Please find below the maximum atomic spin moment, maximum shift of a host atom, defect formation energy and outward shift of the neighbours of 10 oxygen vacancies, which I calculated with PBEsol in the unnamed code.

| crystal | crystal structure | defect | max. spin moment of an atom (μB) | max. shift of a host atom (Å) | defect formation energy (eV) | mean outward shift of neighbours (Å) |
|---|---|---|---|---|---|---|
| FeCO3 | R-3c | O vacancy, cell of 29 atoms | 3.5 | 0.78 | 4.04 | -0.2 |
| FeAl2O4 | spinel | O vacancy, cell of 27 atoms | 3.2 | 0.38 | 5.92 | -0.1 |
| Ba2NbFeO6 | P4/mmm | O vacancy (next to 1 Fe and 1 Nb), cell of 29 atoms | 3.3 | 0.16 | 3.93 | 0.0 |
| MnHO2 | P2_1/c | O vacancy (4-fold site), cell of 31 atoms | 3.4 | 0.34 | 4.04 | 0.0 |
| MnCrO4 | Cmmm | O vacancy (next to 2 Cr and 1 Mn), cell of 23 atoms | 2.7 | 0.18 | 3.23 | 0.1 |
| Ba2CoO4 | Pnma | O vacancy (5-fold site), cell of 27 atoms | 2.7 | 0.56 | 2.03 | 0.2 |
| LiNiSO | P3m1 | O vacancy, cell of 35 atoms | 0.4 | 0.39 | 2.19 | 0.2 |
| Mn2ZnO6 | P-31m | O vacancy, cell of 26 atoms | 2.2 | 0.28 | 0.88 | 0.3 |
| HfTi2VO8 | Cmm2 | O vacancy (site 4 of 4), cell of 23 atoms | 1.2 | 0.44 | 3.67 | 0.4 |
| LiNiP2O7 | C2 | O vacancy (site 4 of 4), cell of 32 atoms | 1.5 | 0.83 | 1.51 | 0.8 |

The maximum atomic spin moment ranges from 0.4 μB for the O vacancy in LiNiSO to 3.5 μB for the O vacancy in FeCO3. There is a general tendency for the maximum atomic spin moment to be smaller where the outward shift of the neighbours is larger. An exception can be seen in the O vacancy in LiNiP2O7, whose outward shift of the neighbours (0.8 Å) is larger than that of the O vacancy in LiNiSO (0.2 Å), while its maximum atomic spin moment (1.5 μB) is larger than that of the O vacancy in LiNiSO (0.4 μB). The mean maximum atomic spin moment is 3.3 μB for the 3 crystals that contain iron, against 2.0 μB for the rest.